Crystals of three elements and their formation energy and net spin moment per atom

This table collects calculated formation energy and net spin moment per atom for 13 crystals of three elements, obtained with PBE as implemented in GPAW 26.7.0. Unlike the other columns, the mean atomic mass follows from the formula alone and was not calculated.

| crystal | structure | formation energy (eV/atom) | net moment per atom (μB) | mean atomic mass (u) |
|---|---|---|---|---|
| FeNiO2 | C2/m | −0.702 | 0.0 | 37 |
| KFeS2 | C2/c | −0.859 | 0.0 | 40 |
| AlNi2Cu3 | Pm | −0.053 | 0.1 | 56 |
| Ni2CuO4 | spinel | −0.747 | 0.1 | 35 |
| TiCrC2 | Fd-3m | −0.391 | 0.2 | 31 |
| HfVGe2 | P4/mmm | −0.144 | 0.2 | 94 |
| VWO4 | I-4m2 | −2.051 | 0.4 | 50 |
| MnZnBe4 | F-43m | −0.055 | 0.5 | 26 |
| FeCu2Se3 | P-6m2 | −0.031 | 0.5 | 70 |
| NbCr3C4 | C2/m | −0.048 | 0.5 | 37 |
| MnNi5Pd6 | P4/mmm | 0.011 | 0.8 | 82 |
| MnFePd6 | P4/mmm | −0.167 | 1.1 | 94 |
| Fe2CoCu | P2/m | 0.115 | 1.7 | 59 |

Crystals with a larger net spin moment per atom mostly have a higher formation energy as well. For VWO4 and AlNi2Cu3, the tendency is reversed. Although VWO4 has the larger net spin moment per atom (0.4 μB against 0.1 μB), its formation energy of −2.051 eV/atom is lower than that of AlNi2Cu3, −0.053 eV/atom. In the data for MnFePd6 and FeCu2Se3, too, the tendency does not hold. The net spin moment per atom is larger for MnFePd6 (1.1 μB) than for FeCu2Se3 (0.5 μB), yet the formation energy of MnFePd6 is lower, with −0.167 eV/atom against −0.031 eV/atom. Taking only the 3 crystals that contain oxygen, the mean formation energy comes to −1.167 eV/atom. The remaining crystals give −0.162 eV/atom. The formation energy ranges from −2.051 eV/atom for VWO4 to 0.115 eV/atom for Fe2CoCu.